**Table of density of states near the Fermi level and Fermi velocity for crystals that contain platinum**

The values of density of states near the Fermi level and Fermi velocity in this table are calculated, not measured. They come from LAK runs in VASP 6.6.1 for 17 crystals that contain platinum. PBEsol was used for the preceding structure relaxation. Unlike the other columns, the mean atomic mass follows directly from the formula.

| crystal | structure | DOS within 0.2 eV of the Fermi level (states/eV per atom) | mean Fermi velocity (×10⁵ m/s) | mean atomic mass (u) |
|---|---|---|---|---|
| AuPt | R-3m | 0.5 | 7.518 | 196.03 |
| PtIr | CsCl type | 1.4 | 4.026 | 193.65 |
| BaPtSn | P-6m2 | 0.8 | 4.504 | 150.37 |
| FePt | CsCl type | 1.1 | 3.887 | 125.46 |
| Cu2AgPt | P2/m | 0.3 | 8.226 | 107.51 |
| Cu2AgPt | C2/m | 0.3 | 7.912 | 107.51 |
| PtMoSi | I4mm | 0.8 | 4.172 | 106.37 |
| Cu2PtRh | R3m | 1.0 | 3.617 | 106.27 |
| CoCuPt | P3m1 | 0.7 | 4.596 | 105.85 |
| Co2PdPt | Pmmm | 0.7 | 4.205 | 104.84 |
| Fe2PdPt | I4/mmm | 0.5 | 5.216 | 103.30 |
| FeCoPt | Imm2 | 0.7 | 3.807 | 103.29 |
| ZnPtAs2 | R3m | 0.5 | 6.131 | 102.58 |
| TiNiPtRu | P4mm | 1.0 | 2.201 | 100.68 |
| NiCu2Pt | C2/m | 0.5 | 5.185 | 95.22 |
| CoNi2Pt | P2/m | 0.5 | 4.321 | 92.85 |
| MnNi2Pt | Cmmm | 0.5 | 4.562 | 91.85 |

Where the density of states near the Fermi level is higher, the Fermi velocity is mostly lower. CoCuPt has a higher density of states near the Fermi level than CoNi2Pt, at 0.7 states/eV per atom against 0.5 states/eV per atom. Yet its Fermi velocity is higher, at 4.596 ×10⁵ m/s against 4.321 ×10⁵ m/s. The highest Fermi velocity here is 8.226 ×10⁵ m/s, for Cu2AgPt (P2/m). The lowest is 2.201 ×10⁵ m/s, for TiNiPtRu.